Calculated density and mean nearest-neighbour distance of crystals that contain lanthanum

The table below lists the density and mean nearest-neighbour distance of 6 crystals that contain lanthanum, all calculated with PBE+D3 in GPAW 26.7.0.

```
crystal	density (g/cm³)	mean nearest-neighbour distance (Å)
LaBi3 (Cu3Au type)	10.42	3.51
LaTl3 (Cu3Au type)	11.12	3.41
LaSn3 (Cu3Au type)	7.60	3.37
LaIn3 (Cu3Au type)	7.54	3.35
LaMg3 (Fm-3m)	3.43	3.22
LaCl3 (Fm-3m)	4.55	3.07
```

The largest mean nearest-neighbour distance in the table belongs to LaBi3 (3.51 Å), while LaCl3 has the smallest (3.07 Å). In general, the mean nearest-neighbour distance is larger where the density is higher, with some exceptions. The comparison of LaTl3 with LaBi3 runs against this pattern. Although LaTl3 has a higher density (11.12 g/cm³ versus 10.42 g/cm³), its mean nearest-neighbour distance of 3.41 Å is smaller than that of LaBi3 (3.51 Å).